## Crystals of three elements: calculated net spin moment per atom, density and mean nearest-neighbour distance

We begin with a table of 6 crystals of three elements. It shows the net spin moment per atom, density and mean nearest-neighbour distance of each crystal, calculated in VASP 6.6.1 with LDA+U.

| crystal | structure | net moment per atom (μB) | density (g/cm³) | mean nearest-neighbour distance (Å) |
|---|---|---|---|---|
| CrNiF4 | Cmmm | 1.0 | 4.64 | 1.943 |
| LiTiTe2 | P-3m1 | 0.3 | 5.71 | 2.816 |
| BaMnO3 | P6_3/mmc | 0.6 | 6.03 | 2.080 |
| MnNiF4 | Cmmm | 1.2 | 4.65 | 1.966 |
| DyPtBi | half-Heusler | 1.6 | 13.03 | 2.862 |
| SrMnO3 | P6_3/mmc | 0.6 | 5.33 | 2.045 |

The mean nearest-neighbour distance ranges from 1.943 Å for CrNiF4 to 2.862 Å for DyPtBi. In most cases, a crystal whose density is higher also has a mean nearest-neighbour distance that is larger. Not every crystal fits this picture. For BaMnO3 the density is 6.03 g/cm³, which is higher than the 5.71 g/cm³ of LiTiTe2, but for LiTiTe2 the mean nearest-neighbour distance is 2.816 Å, and that of BaMnO3, 2.080 Å, is smaller.